# Change in volume per atom and maximum atomic spin moment for point defects in crystals that contain scandium

This memo covers 10 point defects in crystals that contain scandium. Their change in volume per atom and maximum atomic spin moment were calculated with VASP using PBEsol, and the results are tabulated below.

| crystal | crystal structure | defect | change in volume (%) | max. spin moment of an atom (μB) |
|---|---|---|---|---|
| ScGaO3 | C2/m | 16.7% N | 2.0 | 0.5 |
| YScTa2O8 | P2 | W-doped, cell of 24 atoms | -1.1 | 0.7 |
| ScTaN2 | P6_3/mmc | V-doped, cell of 32 atoms | -1.0 | 1.7 |
| Sc5InN6 | P-3m1 | Mn-doped, cell of 36 atoms | -1.8 | 2.3 |
| ScInN2 | P3m1 | Cd-doped, −1% biaxial strain in the (0001) plane, cell of 36 atoms | 0.8 | 0.2 |
| ScAlO3 | R32 | Ti-doped, cell of 40 atoms | -0.7 | 0.7 |
| ScIn3N4 | Pm-3m | Hg-doped, cell of 32 atoms | 1.3 | 0.1 |
| ScGaBi2O6 | R3 | Ge-doped, cell of 40 atoms | -0.3 | 0.3 |
| ScRuBi2O6 | R3 | Sn-doped, cell of 30 atoms | 0.1 | 1.0 |
| Sc2TaNbO8 | P2 | Hf-doped, cell of 24 atoms | 0.7 | 0.3 |

Of the crystals listed, ScGaO3 with 16.7% N has the largest change in volume per atom (2.0 %) and Mn-doped Sc5InN6 the smallest (-1.8 %). The data suggest that the change in volume per atom is generally smaller for crystals with a larger maximum atomic spin moment. ScGaO3 with 16.7% N and Cd-doped ScInN2 are an exception: the maximum atomic spin moment of ScGaO3 with 16.7% N is larger (0.5 μB against 0.2 μB), but its change in volume per atom of 2.0 % is larger than that of Cd-doped ScInN2 (0.8 %).